Calculated density, formation energy and mean nearest-neighbour distance of crystals of two elements

For 11 crystals of two elements, the density, formation energy and mean nearest-neighbour distance were calculated with PET-MAD-S 1.6 using UPET 0.3.1. The results are tabulated below. The mean atomic mass column followed directly from each formula and was not calculated.

```
crystal,structure,mean atomic mass (u),density (g/cm³),formation energy (eV/atom),mean nearest-neighbour distance (Å)
WB,Cmcm,97,15.616,-0.3955,2.0899
Si3Sn,P3m1,51,3.575,0.1542,2.4221
MgS,P6_3mc,28,2.061,-1.6763,2.4512
GaCu2,I4/mmm,66,8.682,-0.0732,2.5402
IrW7,Pm-3,185,19.379,-0.0090,2.5727
ScSi,Cmcm,37,3.366,-0.8738,2.5850
Ru2W,cubic Laves,129,14.548,0.4099,2.6411
LiAu,CsCl type,102,11.289,-0.5389,2.6907
Au3Pb,Pmmn,200,15.369,-0.0071,2.8622
BaAs2,P6/mmm,96,5.552,-0.8864,2.9675
GaPb,CsCl type,138,9.038,0.1864,3.2090
```

A higher mean atomic mass tended to go with a higher density. GaPb and WB went against this tendency. GaPb had the higher mean atomic mass (138 u against 97 u), yet its density (9.038 g/cm³) was lower than that of WB (15.616 g/cm³). Despite heavier atoms, GaPb fell below WB in density. The larger volume per atom of GaPb, 25.4 Å³ against 10.3 Å³, explained this, as density is the mean atomic mass over the volume per atom. Across the table, the density ranged from 2.061 g/cm³ for MgS to 19.379 g/cm³ for IrW7. The mean density was 16.514 g/cm³ for the 3 crystals that contain tungsten and 7.367 g/cm³ for all other entries. The mean atomic mass hardly differed between WB (97 u) and BaAs2 (96 u), while the density did: 15.616 g/cm³ against 5.552 g/cm³.